### Crystals that contain scandium: effective electron mass, formation energy, band gap and mean nearest-neighbour distance

The table below holds 14 crystals that contain scandium. Its columns give the effective electron mass, formation energy, band gap and mean nearest-neighbour distance. The values come from calculations with r2SCAN in VASP. These results do not tell us which crystals can be made. Some of the crystals exist only on paper.

```
crystal        structure  electron mass (mₑ)  formation energy (eV/atom)  band gap (eV)  mean nearest-neighbour distance (Å)
Sc2CuAgO4          P-6m2                 0.8                       -2.58            2.1                                 1.99
ScAlCdTe4            I-4                 0.4                       -0.77            1.5                                 2.69
La2YScO6           P-3m1                 0.5                       -3.44            2.1                                 2.29
Sc2AsPO8           I-4m2                 0.9                       -2.85            4.9                                 1.70
LuScO3            P2_1/m                 1.2                       -3.88            4.4                                 2.10
K2ScAuCl6          Fm-3m                 0.5                       -1.84            2.3                                 2.74
ScAlGa4In2As8         Pm                 0.1                       -0.49            0.5                                 2.49
LaMgScO4            Aem2                 1.1                       -3.41            4.0                                 2.02
YSc2AlO6             R32                 0.6                       -3.51            4.1                                 1.94
Sc3Ga5N8            P3m1                 0.2                       -1.07            2.4                                 1.98
Ca2ScSbO6         P4/mmm                 0.4                       -2.81            2.2                                 2.10
Ba2YScSe5         Cmc2_1                 0.5                       -2.23            1.9                                 2.83
ScTaSn2O6          Fm-3m                 0.3                       -2.42            2.2                                 2.17
Y2Sc4AlIn3N10         C2                 0.6                       -1.35            1.6                                 2.22
```

Look at the formation energy and the effective electron mass side by side. Where the formation energy is higher, the effective electron mass is mostly smaller. Y2Sc4AlIn3N10 and Ca2ScSbO6 do not fit the tendency. Y2Sc4AlIn3N10 has a higher formation energy (-1.35 eV/atom, against -2.81 eV/atom for Ca2ScSbO6). Its effective electron mass is larger all the same (0.6 mₑ, against 0.4 mₑ).

The highest formation energy in the table is that of ScAlGa4In2As8. The lowest is that of LuScO3. The formation energy of Sc2AsPO8 is -2.85 eV/atom, and that of Ca2ScSbO6 is -2.81 eV/atom. These are close. The effective electron mass is not: 0.9 mₑ for Sc2AsPO8, 0.4 mₑ for Ca2ScSbO6.